Computed band gaps for crystals that contain fluorine

LDA calculations performed in the unnamed code provide the band gaps of the 16 crystals that contain fluorine collected here. No calculation is needed for the mean atomic mass, which follows from the composition given by the formula.

```
crystal,structure,band gap (eV),mean atomic mass (u)
MgF2,rutile,7.09,20.8
NaF,CsCl type,6.20,21.0
VF4,P2_1/c,0.13,25.4
ScF3,Pm-3m,6.36,25.5
ScOF,P4/nmm,4.41,26.7
FeF2,rutile,0.10,31.3
NiF2,rutile,0.09,32.2
KCdCO3F,P-6m2,2.04,32.9
KCdF3,cubic perovskite,2.82,41.7
Y2CF2,P-3m1,1.06,45.6
Zn3Sb4O6F6,I-43m,2.70,47.0
BaF2,fluorite,6.81,58.4
BiOF,P4/nmm,3.04,81.3
PbF2,Pnma,4.06,81.7
BaFI,P4/nmm,3.79,94.4
TlF,Pbcm,2.83,111.7
```

The band gap ranges from 0.09 eV for NiF2 to 7.09 eV for MgF2. Band gap and mean atomic mass do not appear to be related in any clear way here. For KCdF3 and TlF, the band gap is almost the same (2.82 eV versus 2.83 eV), whereas the mean atomic mass differs clearly (41.7 u versus 111.7 u).